### Table of tin vacancies with their outward shift of the neighbours and maximum shift of a host atom

The table below lists the outward shift of the neighbours and maximum shift of a host atom of 11 tin vacancies, all calculated with r2SCAN in the unnamed code.

```json
[
  {"crystal": "SnSiO4", "crystal structure": "Cmmm", "defect": "Sn vacancy, cell of 23 atoms", "mean outward shift of neighbours (Å)": 0.118, "max. shift of a host atom (Å)": 0.4},
  {"crystal": "SiGe6Sn", "crystal structure": "P3m1", "defect": "Sn vacancy, cell of 31 atoms", "mean outward shift of neighbours (Å)": -0.314, "max. shift of a host atom (Å)": 0.4},
  {"crystal": "Si9GeSn4", "crystal structure": "R3m", "defect": "Sn vacancy (site 1 of 4), cell of 41 atoms", "mean outward shift of neighbours (Å)": -0.521, "max. shift of a host atom (Å)": 0.6},
  {"crystal": "Si5GeSnPb", "crystal structure": "Cm", "defect": "Sn vacancy, cell of 31 atoms", "mean outward shift of neighbours (Å)": -0.481, "max. shift of a host atom (Å)": 1.4},
  {"crystal": "SiGe2Sn", "crystal structure": "Pm", "defect": "Sn vacancy (site 1 of 3), cell of 23 atoms", "mean outward shift of neighbours (Å)": -0.250, "max. shift of a host atom (Å)": 0.5},
  {"crystal": "Sn", "crystal structure": "fcc", "defect": "Sn vacancy, cell of 26 atoms", "mean outward shift of neighbours (Å)": -0.009, "max. shift of a host atom (Å)": 0.0},
  {"crystal": "CuAuSn2", "crystal structure": "P3m1", "defect": "Sn vacancy (site 2 of 6), cell of 35 atoms", "mean outward shift of neighbours (Å)": -0.039, "max. shift of a host atom (Å)": 0.1},
  {"crystal": "Sn3Te2S", "crystal structure": "P-3m1", "defect": "Sn vacancy (next to 3 S and 3 Te), cell of 23 atoms", "mean outward shift of neighbours (Å)": 0.157, "max. shift of a host atom (Å)": 0.4},
  {"crystal": "Pt3Sn4", "crystal structure": "R-3m", "defect": "Sn vacancy (7-fold site), cell of 27 atoms", "mean outward shift of neighbours (Å)": -0.038, "max. shift of a host atom (Å)": 0.2},
  {"crystal": "AlCu3Ag3Sn", "crystal structure": "Pm", "defect": "Sn vacancy, cell of 31 atoms", "mean outward shift of neighbours (Å)": -0.061, "max. shift of a host atom (Å)": 0.5},
  {"crystal": "CuAu5Sn6", "crystal structure": "P-3m1", "defect": "Sn vacancy (site 1 of 3), cell of 35 atoms", "mean outward shift of neighbours (Å)": -0.011, "max. shift of a host atom (Å)": 0.1}
]
```

There is a general tendency for the maximum shift of a host atom to be smaller where the outward shift of the neighbours is larger, with some exceptions. It doesn't hold for the Sn vacancy in SnSiO4 and the Sn vacancy in CuAuSn2. With 0.118 Å against -0.039 Å, the Sn vacancy in SnSiO4 has the larger outward shift of the neighbours of the two, yet its maximum shift of a host atom (0.4 Å) is larger than that of the Sn vacancy in CuAuSn2 (0.1 Å). The Sn vacancy in Sn3Te2S also goes against the trend when compared with the Sn vacancy in CuAu5Sn6. Its outward shift of the neighbours is larger at 0.157 Å against -0.011 Å, while its maximum shift of a host atom is larger at 0.4 Å against 0.1 Å.